## Results for crystals that contain hafnium: formation energy, minimum optical phonon frequency and shear modulus

The table below lists the formation energy, minimum optical phonon frequency and shear modulus of 14 crystals that contain hafnium, all calculated with SevenNet-0+D3(BJ) in SevenNet.

| crystal | structure | formation energy (eV/atom) | min. optical phonon at Γ (cm⁻¹) | shear modulus (GPa) |
|---|---|---|---|---|
| Hf2GeSnO8 | Cmm2 | -2.654 | 100.0 | 94.20 |
| Ba3HfTi2O9 | Cmm2 | -3.317 | 85.6 | 87.00 |
| HfGeO4 | Pc | -2.679 | 98.1 | 82.62 |
| Zr2HfSiO8 | Immm | -3.180 | 64.6 | 81.87 |
| MgHf2ZnO6 | R3 | -2.989 | 111.9 | 59.57 |
| Hf3TiS8 | P2/m | -1.610 | 52.6 | 25.74 |
| Hf3Se2S4 | P-3m1 | -1.587 | 22.0 | 24.83 |
| Hf2SnS6 | C2/m | -1.313 | 50.9 | 22.34 |
| Zr3HfSe6S2 | Pm | -1.416 | 24.2 | 18.94 |
| HfSnSe2S2 | Pm | -1.003 | 59.2 | 18.47 |
| HfPdGe | half-Heusler | -0.721 | 146.2 | 18.20 |
| Zr3HfS8 | P-43m | -1.552 | 74.5 | 16.43 |
| ZrHf2SnS8 | I-42m | -1.297 | 34.5 | 11.18 |
| ZrHfCl8 | P2 | -1.986 | 37.0 | 6.18 |

Of all the entries, Hf2GeSnO8 reaches the highest shear modulus (94.20 GPa), while ZrHfCl8 has the lowest shear modulus (6.18 GPa). Crystals with a higher shear modulus tend to have a lower formation energy, though not necessarily without exceptions. One exception is given by Hf2SnS6 and ZrHfCl8: the shear modulus is higher for Hf2SnS6 (22.34 GPa) than for ZrHfCl8 (6.18 GPa), while the formation energy is higher for Hf2SnS6 (-1.313 eV/atom) than for ZrHfCl8 (-1.986 eV/atom). A second exception is Hf2GeSnO8, which has a higher shear modulus than Zr2HfSiO8 (94.20 GPa against 81.87 GPa), yet its formation energy is higher than that of Zr2HfSiO8 (-2.654 eV/atom against -3.180 eV/atom). Averaged over the 5 crystals that contain oxygen, the shear modulus is 81.05 GPa. For the remaining crystals it is 18.03 GPa.